## Crystals that contain cobalt: density and mean nearest-neighbour distance

We calculated density and mean nearest-neighbour distance for 10 crystals that contain cobalt. All values come from LDA calculations carried out in VASP.

```
crystal            density (g/cm³)  mean nearest-neighbour distance (Å)
ZrCoF6 (Fm-3m)               3.538                                1.966
CoNi4Si10 (I4/m)             5.037                                2.297
VCo2MoP4 (P-6m2)             6.521                                2.265
CoNiSi2 (P4/mmm)             6.900                                2.378
Ti3Co2Cu (P4/mmm)            7.104                                2.528
FeCoNi2B4 (Pm)               7.589                                1.935
Co3Ni3Sb2 (P4mm)            10.353                                2.553
Nb5Co4W (P4/mmm)            10.475                                2.625
CoRh (Fd-3m)                11.294                                2.562
Ta3NbCo8 (P3m1)             12.859                                2.453
```

As a rule, though not without exceptions, the mean nearest-neighbour distance is larger for crystals whose density is higher. A departure from this pattern is seen for FeCoNi2B4 and CoNi4Si10. Their densities are 7.589 g/cm³ and 5.037 g/cm³, so FeCoNi2B4 has the higher density, but the mean nearest-neighbour distances are 1.935 Å and 2.297 Å, so the mean nearest-neighbour distance of FeCoNi2B4 is smaller. The same kind of deviation appears for Ta3NbCo8 and Co3Ni3Sb2. With 12.859 g/cm³, Ta3NbCo8 has the higher density of the two (against 10.353 g/cm³ for Co3Ni3Sb2), and yet its mean nearest-neighbour distance of 2.453 Å is smaller than the value of 2.553 Å for Co3Ni3Sb2. Among these crystals, Ta3NbCo8 has the highest density, 12.859 g/cm³, and ZrCoF6 has the lowest, 3.538 g/cm³. Measured volumes are usually slightly larger than those calculated with LDA, so the calculated densities tend to be slightly too high.